Calculated volume per atom and density of crystals that contain tellurium

Calculations with TPSS in VASP provided the volume per atom and density of 15 crystals that contain tellurium, which are summarized in the table below. Only the mean atomic mass is not a calculated quantity here. It is fixed by the formula.

| crystal | structure | mean atomic mass (u) | volume per atom (Å³) | density (g/cm³) |
|---|---|---|---|---|
| Zn3Te2Se | Imm2 | 88.4 | 26.64 | 5.51 |
| FeTe2 | Pnnm | 103.7 | 21.05 | 8.18 |
| PbTe | rock salt | 167.4 | 34.87 | 7.97 |
| ZnPbTe2 | P-4m2 | 131.9 | 37.51 | 5.84 |
| Sn2TeSe | R-3m | 111.0 | 29.76 | 6.19 |
| Zn4TeSe2O | P-42m | 70.4 | 21.26 | 5.50 |
| HfTeF2 | P4/mmm | 86.0 | 23.66 | 6.04 |
| Ga2In6Te7S | Amm2 | 109.6 | 30.22 | 6.02 |
| Ge5Te3Se2 | R-3m | 90.4 | 25.12 | 5.97 |
| SrTe | rock salt | 107.6 | 37.88 | 4.72 |
| TeSO6 | R-3 | 32.0 | 9.79 | 5.42 |
| InAuTeSe | P3m1 | 129.6 | 31.49 | 6.83 |
| Hg3Te2Se | Imm2 | 156.0 | 34.61 | 7.48 |
| ZnPb3Te4 | P-43m | 149.7 | 43.27 | 5.74 |
| MgHgPb3Te5 | R3m | 148.4 | 32.03 | 7.70 |

When the crystals are compared pairwise, the one with the higher mean atomic mass mostly has the larger volume per atom too. An exception is found in MgHgPb3Te5 and SrTe. The mean atomic mass is 148.4 u for MgHgPb3Te5 and 107.6 u for SrTe, so MgHgPb3Te5 has the higher mean atomic mass, while its volume per atom, 32.03 Å³, is smaller than that of SrTe, 37.88 Å³. The same kind of deviation is seen between FeTe2 and Zn3Te2Se. The mean atomic mass of FeTe2 is higher than that of Zn3Te2Se (103.7 u and 88.4 u), and yet the volume per atom of FeTe2 is smaller, at 21.05 Å³ against 26.64 Å³. The 4 crystals that contain lead have a mean volume per atom of 36.92 Å³, the others one of 26.50 Å³.